# Results for crystals of two elements: formation energy, mean nearest-neighbour distance and Fermi velocity

Calculations with optB86b-vdW in VASP give the formation energy, mean nearest-neighbour distance and Fermi velocity listed below for 9 crystals of two elements.

```
crystal,structure,formation energy (eV/atom),mean nearest-neighbour distance (Å),mean Fermi velocity (×10⁵ m/s)
AlIn3,P4/mmm,0.084,3.14,10.73
AuSn,NiAs type,-0.181,2.85,11.40
CoAg,WC type,0.455,2.68,3.04
AlMo,Cmme,0.006,2.67,4.85
CoRu2,Fmmm,0.466,2.53,3.35
ZnNi,P4/mmm,-0.264,2.50,7.75
NiCu,P4/mmm,0.044,2.49,2.92
Fe2Co,Fmmm,0.005,2.43,3.54
TaN,wurtzite,-0.919,1.97,2.62
```

Crystals with a larger mean nearest-neighbour distance tend to have a higher Fermi velocity as well. The tendency does not hold for every pair. For CoAg, the mean nearest-neighbour distance is larger than for ZnNi (2.68 Å and 2.50 Å), but the Fermi velocity is lower (3.04 ×10⁵ m/s and 7.75 ×10⁵ m/s). Although the mean nearest-neighbour distance of CoRu2 (2.53 Å) is close to that of ZnNi (2.50 Å), their Fermi velocity differs clearly: 3.35 ×10⁵ m/s against 7.75 ×10⁵ m/s.